Here we collect 7 crystals that contain selenium and their mean nearest-neighbour distance, band gap, isotopically pure lattice thermal conductivity at 300 K and maximum zone-centre phonon frequency without LO shift. Every value was calculated with r2SCAN, using the unnamed code.

| crystal | mean nearest-neighbour distance (Å) | band gap (eV) | lattice thermal conductivity at 300 K, single isotopes (W/(m K)) | max. phonon at Γ, no LO shift (cm⁻¹) |
|---|---|---|---|---|
| AlAgSeS (I2_12_12_1) | 2.3721 | 2.087 | 0.82 | 429.5 |
| Zn3Te2Se (Imm2) | 2.5236 | 1.588 | 12.09 | 209.5 |
| ZnCdTeSe (Pmm2) | 2.5817 | 1.015 | 6.08 | 179.9 |
| Al2Se3 (I4_1md) | 2.3708 | 3.109 | 3.80 | 460.9 |
| BaSe3 (Cmcm) | 2.5955 | 0.450 | 0.70 | 275.4 |
| Zn2Cd2Te3Se (P3m1) | 2.6507 | 0.651 | 2.40 | 215.0 |
| ZnCd3Se4 (P3m1) | 2.5785 | 1.138 | 4.76 | 220.8 |

On the whole, the band gap and the mean nearest-neighbour distance move in opposite directions: a larger band gap tends to come with a smaller mean nearest-neighbour distance. The trend breaks for Zn2Cd2Te3Se and BaSe3. Zn2Cd2Te3Se has a band gap of 0.651 eV and BaSe3 one of 0.450 eV, yet the mean nearest-neighbour distance is 2.6507 Å for Zn2Cd2Te3Se and 2.5955 Å for BaSe3, so larger for Zn2Cd2Te3Se.

Crystals that contain cadmium (3 of them) have a mean band gap of 0.935 eV, compared with 1.808 eV for the others. Al2Se3 comes out with the largest band gap, at 3.109 eV, while BaSe3 has the smallest band gap, at 0.450 eV.

Not every crystal in this list is necessarily one that can be made, since calculations of this kind don't show that, and some exist only on paper.